## Calculated minimum direct gap and formation energy of crystals that contain selenium

The following table lists 9 crystals that contain selenium together with their minimum direct gap and formation energy, values that were obtained from r2SCAN calculations carried out in GPAW. Unlike the other columns, the mean atomic mass is not calculated but simply follows from the formula of each crystal.

| crystal | structure | minimum direct gap (eV) | mean atomic mass (u) | formation energy (eV/atom) |
|---|---|---|---|---|
| Cd2Pb3Se5 | C2/m | 1.4 | 124.13 | -0.65 |
| ZnCdHgSe3 | Cm | 0.6 | 102.55 | -0.62 |
| MgPbSe2 | R-3m | 1.4 | 97.36 | -1.02 |
| ZnCd3Se4 | P2_1 | 1.2 | 89.81 | -0.77 |
| InCuSeS | Cc | 0.2 | 72.35 | -0.61 |
| Mg3Zn3Cd2Se8 | Cmm2 | 2.1 | 70.35 | -1.05 |
| MgSe | zinc blende | 3.3 | 51.64 | -1.47 |
| Mg8TeSe3S4 | P3m1 | 1.9 | 42.95 | -1.49 |
| Mg3Zn3SeS5 | P3m1 | 2.4 | 42.36 | -1.30 |

Of all the crystals listed, MgSe shows the largest minimum direct gap (3.3 eV), while the smallest minimum direct gap belongs to InCuSeS (0.2 eV). As a rough tendency, rather than a strict rule, the formation energy is lower for those crystals whose minimum direct gap is larger. Mg3Zn3SeS5 runs against this tendency: its minimum direct gap of 2.4 eV is larger than that of Mg8TeSe3S4 (1.9 eV), yet its formation energy, -1.30 eV/atom, is higher than the -1.49 eV/atom found for Mg8TeSe3S4.